**Table of density, effective electron mass and volume per atom: crystals of space group P4/mmm**

We calculated the density, effective electron mass and volume per atom of 7 crystals of space group P4/mmm with PBEsol in SIESTA and give the results in the table. The mean atomic mass is read off the formula, so it does not depend on the calculations. Whether every crystal listed here can actually be made is not something these calculations tell us. Some are known only on paper.

```
crystal,density (g/cm³),electron mass (mₑ),mean atomic mass (u),volume per atom (Å³)
Mg2ZrTiO6,3.8,0.271,28,12.3
BaNa4S2Br2,2.7,0.329,50,31.1
Sr2ScNbO6,5.2,0.409,41,13.2
CsKF2,3.9,0.469,53,22.5
SrCaZr2O6,4.9,0.482,41,13.9
BaHfAl2O6,7.4,0.514,47,10.4
BaCaTi2O6,5.1,0.532,37,12.0
```

As a tendency, the crystals with the larger volumes per atom are those with the lower densities, with some exceptions. This does not hold for SrCaZr2O6 against Mg2ZrTiO6. With 13.9 Å³ its volume per atom is larger than the 12.3 Å³ of Mg2ZrTiO6, but its density is higher: 4.9 g/cm³ compared with 3.8 g/cm³. Compared with Mg2ZrTiO6, the crystal SrCaZr2O6 is denser despite its larger volume per atom. The explanation lies in the mean atomic mass, 41 u for SrCaZr2O6 and 28 u for Mg2ZrTiO6. Density divides this mass by the volume per atom, so the heavier atoms give the higher value. No crystal here has a density above that of BaHfAl2O6, which is 7.4 g/cm³, and none has one below that of BaNa4S2Br2, which is 2.7 g/cm³.